Volume per atom and density of crystals that contain niobium

The table below has 10 crystals that contain niobium in it. The columns are volume per atom and density. None of it is measured. It all comes from r2SCAN runs in the unnamed plane-wave code.

```
crystal	volume per atom (Å³)	density (g/cm³)
Nb2Se5 (C2/m)	34.44	4.0
NbAl6Mo (Cmmm)	15.32	4.8
ScNbSn2O6 (P4/mmm)	13.27	5.9
Nb4V2C3 (P-3m1)	13.06	7.2
NbB (rock salt)	12.24	7.0
NbNi4P2 (P4_2/mnm)	11.57	8.0
Hf2Nb5N7 (C2/m)	11.03	9.9
TaNb2N3 (Amm2)	10.83	10.4
TiNb4N5 (I4/mmm)	10.51	7.7
TaNbVC3 (P3m1)	10.47	9.5
```

Which crystal has the largest volume per atom? That's Nb2Se5, at 34.44 Å³. The smallest belongs to TaNbVC3, at 10.47 Å³. Put the density next to the volume per atom. Mostly, when one goes up, the other goes down. Here's an exception. The density of Hf2Nb5N7, 9.9 g/cm³, is higher than the 7.7 g/cm³ of TiNb4N5. Even so, the volume per atom of Hf2Nb5N7 is larger: 11.03 Å³, where TiNb4N5 has 10.51 Å³. Look at the mean atomic masses. For Hf2Nb5N7 it is 65.68 u. For TiNb4N5 it is 48.95 u. Density is mean atomic mass over volume per atom. So Hf2Nb5N7 ends up denser, even with the larger volume per atom.